The table lists the work function and surface energy of 6 films with (110) faces. All values were calculated with PBEsol in VASP.

\begin{tabular}{lrrrr}
\hline
crystal & crystal structure & film & work function (eV) & surface energy (J/m²) \\
\hline
ZrTiSi4(110) & F222 & 8.5 Å & 4.038 & 2.3 \\
Cu(110) & fcc & 5.0 Å & 4.564 & 1.9 \\
NbAs2(110) & C2/m & 6.2 Å & 4.990 & 1.5 \\
LiHg(110) & CsCl type & 4.6 Å & 3.432 & 0.6 \\
NbTe4(110) & P4/mcc & 18.4 Å & 4.089 & 0.3 \\
NbBiTe4(110) & Imma & 11.4 Å & 4.984 & 0.2 \\
\hline
\end{tabular}

The work function and the surface energy show no clear relation in this table. NbAs2(110) and NbBiTe4(110) are almost alike in work function, with 4.990 eV and 4.984 eV. In surface energy they are clearly apart, with 1.5 J/m² and 0.2 J/m².